Lattice parameter a and transverse speed of sound for a set of crystals of space group Fm-3m that contain oxygen

Table 1 lists the lattice parameter a and transverse speed of sound of 10 crystals of space group Fm-3m that contain oxygen, calculated at the SevenNet-l3i5 level with SevenNet. Only the mean atomic mass is derived from the formula, not from the calculations.

```
crystal,a (Å),transverse speed of sound (km/s),mean atomic mass (u)
Sc6In2O,8.9971,2.677,57.3
Ba2ZrPbO6,8.5987,3.152,66.9
SrHf2PbO6,8.2985,3.207,74.8
Ba2MgTeO6,8.2361,3.399,52.3
Sr2TiPbO6,8.2310,3.187,52.6
Ba2TiSnO6,8.2212,3.794,53.7
ZnRePb2O6,8.0700,1.932,76.2
KLiTa2O6,7.9921,4.041,50.4
KLaTi2O6,7.8639,4.374,37.0
La2AlFeO6,7.7338,3.709,45.7
```

Of all entries, KLaTi2O6 has the highest transverse speed of sound (4.374 km/s) and ZnRePb2O6 the lowest (1.932 km/s). With few exceptions, the mean atomic mass is lower where the transverse speed of sound is higher. Exceptions do occur. SrHf2PbO6 has a higher transverse speed of sound than Sc6In2O (3.207 km/s against 2.677 km/s), yet its mean atomic mass is higher (74.8 u against 57.3 u). In Ba2TiSnO6 and Ba2MgTeO6 we find one more exception: Ba2TiSnO6 has the higher transverse speed of sound (3.794 km/s vs. 3.399 km/s), while its mean atomic mass is higher (53.7 u vs. 52.3 u). The transverse speed of sound hardly distinguishes SrHf2PbO6 (3.207 km/s) from Sr2TiPbO6 (3.187 km/s), but the mean atomic mass does, at 74.8 u and 52.6 u. Averaged over the 4 crystals that contain lead, the transverse speed of sound is 2.869 km/s. The remaining ones average 3.666 km/s.